Calculations with SIESTA at the BLYP level furnish the effective hole mass and minimum direct gap of the 10 crystals that contain gallium collected in the following table. Before these calculations, the structures were relaxed using PBEsol.

```
crystal     structure  hole mass (mₑ)  minimum direct gap (eV)
GaAlSb2         P-4m2           0.088                      0.5
Ga3InAs2P2       Pmm2           0.119                      0.7
GaAlAs2         P-4m2           0.161                      1.1
YSc3Ga3N7         R3m           0.608                      1.2
NaGaSe2        I4/mcm           0.629                      1.7
GaAlP2          P-4m2           0.282                      1.9
GaInBi2O6       P-6m2           1.332                      2.0
Sc2GaInO6       P-6m2           1.240                      2.7
Y2GaInO6        P-6m2           1.206                      2.7
GaAlN2          P-4m2           0.566                      3.2
```

The effective hole mass ranges from 0.088 mₑ for GaAlSb2 to 1.332 mₑ for GaInBi2O6. A larger effective hole mass tends to accompany a larger minimum direct gap in this table.

The tendency does not hold for GaInBi2O6 and GaAlN2. Although the effective hole mass of GaInBi2O6 is larger (1.332 mₑ as against 0.566 mₑ), its minimum direct gap of 2.0 eV is smaller than the 3.2 eV of GaAlN2. Another case of this kind concerns YSc3Ga3N7 and GaAlP2. Although the effective hole mass of YSc3Ga3N7 is larger (0.608 mₑ, as opposed to 0.282 mₑ for GaAlP2), its minimum direct gap is smaller, namely 1.2 eV against 1.9 eV. Those crystals that contain oxygen, 3 in number, average 1.259 mₑ in effective hole mass, whereas the rest average 0.350 mₑ.